# Elastic constant C12, Young's modulus and elastic constant C44 of crystals that contain titanium

Listed below are 9 crystals that contain titanium with their elastic constant C12, Young's modulus and elastic constant C44, all calculated with PBE using the unnamed code.

| crystal | structure | C12 (GPa) | Young's modulus (GPa) | C44 (GPa) |
|---|---|---|---|---|
| LaTi2AgO6 | P4/mmm | 97 | 208.9 | 65.2 |
| LaTi2CuO6 | P4/mmm | 97 | 173.4 | 39.6 |
| LaTi2AuO6 | P4/mmm | 100 | 167.6 | 40.4 |
| Ti2MnIr | P4/mmm | 116 | 260.2 | 79.5 |
| ZrTiPb2O6 | P4/mmm | 118 | 213.8 | 77.0 |
| TiAl2Pt | Heusler | 119 | 143.4 | 76.4 |
| TiPtSi | half-Heusler | 135 | 180.1 | 89.9 |
| Sc4Ti3O12 | R-3 | 163 | 249.6 | 115.9 |
| TiRuO4 | P-42_1m | 216 | 253.3 | 112.1 |

As a tendency, the elastic constant C12 increases with the elastic constant C44. An exception appears when Ti2MnIr is compared with TiAl2Pt. With an elastic constant C44 of 79.5 GPa against 76.4 GPa, Ti2MnIr has the higher elastic constant C44, while its elastic constant C12 (116 GPa) is lower than that of TiAl2Pt (119 GPa). The mean elastic constant C12 is 98 GPa for the 3 crystals that contain lanthanum and 144 GPa for the others.